## A look at the maximum zone-centre phonon frequency without LO shift and phonon-limited resistivity at 300 K of crystals of space group Amm2

For this comparison I took 10 crystals of space group Amm2 and calculated their maximum zone-centre phonon frequency without LO shift and phonon-limited resistivity at 300 K with PBEsol, using the unnamed code.

<table>
<tr><th>crystal</th><th>max. phonon at Γ, no LO shift (cm⁻¹)</th><th>resistivity from phonons at 300 K (μΩ cm)</th></tr>
<tr><td>NiCu2Sn</td><td>240.2</td><td>10.20</td></tr>
<tr><td>TiNbAl4</td><td>372.7</td><td>16.66</td></tr>
<tr><td>TiNbSi4</td><td>454.9</td><td>30.28</td></tr>
<tr><td>Ti3W3Si4</td><td>485.2</td><td>63.90</td></tr>
<tr><td>ZrHf3CN3</td><td>636.4</td><td>12.52</td></tr>
<tr><td>TaW2CN2</td><td>667.6</td><td>31.18</td></tr>
<tr><td>NbW2CN2</td><td>671.9</td><td>25.66</td></tr>
<tr><td>VW2CN2</td><td>699.3</td><td>17.19</td></tr>
<tr><td>V3CN2</td><td>744.2</td><td>23.14</td></tr>
<tr><td>Ta2NbCN2</td><td>767.3</td><td>21.91</td></tr>
</table>

There is no obvious pattern connecting the maximum zone-centre phonon frequency without LO shift with the phonon-limited resistivity at 300 K in this set.